**Surface energy, work function, mean nearest-neighbour distance and density of states near the Fermi level of films with (0001) faces**

This table gives calculated surface energy, work function, mean nearest-neighbour distance and density of states near the Fermi level for 7 films with (0001) faces. The method is PBEsol, and the calculations were done in VASP.

| crystal | crystal structure | film | surface energy (J/m²) | work function (eV) | mean nearest-neighbour distance (Å) | DOS within 0.2 eV of the Fermi level (states/eV per atom) |
|---|---|---|---|---|---|---|
| Ag(0001) | P6_3/mmc | 16.3 Å | 1.00 | 4.66 | 2.86 | 0.291 |
| TaSi2(0001) | P6_222 | 8.7 Å | 2.60 | 4.26 | 2.58 | 0.767 |
| Li3Ag(0001) | P6_3/mmc | 7.0 Å | 0.72 | 3.45 | 2.74 | 0.538 |
| In3Ni2(0001) | P-3m1 | 21.1 Å | 1.20 | 4.24 | 2.62 | 0.330 |
| FeCo2(0001) | P-3m1 | 12.1 Å | 2.59 | 5.16 | 2.45 | 1.291 |
| Pt2Sn3(0001) | P6_3/mmc | 13.0 Å | 0.88 | 3.94 | 2.72 | 0.430 |
| NaBi3(0001) | P6_3/mmc | 8.4 Å | 0.28 | 3.70 | 3.37 | 0.379 |

Among these crystals, FeCo2(0001) has the highest density of states near the Fermi level (1.291 states/eV per atom) and Ag(0001) the lowest density of states near the Fermi level (0.291 states/eV per atom). The mean nearest-neighbour distance mostly runs against the density of states near the Fermi level. A higher density of states near the Fermi level usually comes with a smaller mean nearest-neighbour distance. Li3Ag(0001) and In3Ni2(0001) go against this. Although Li3Ag(0001) has the higher density of states near the Fermi level of the two (0.538 states/eV per atom and 0.330 states/eV per atom), its mean nearest-neighbour distance of 2.74 Å is larger than the 2.62 Å of In3Ni2(0001).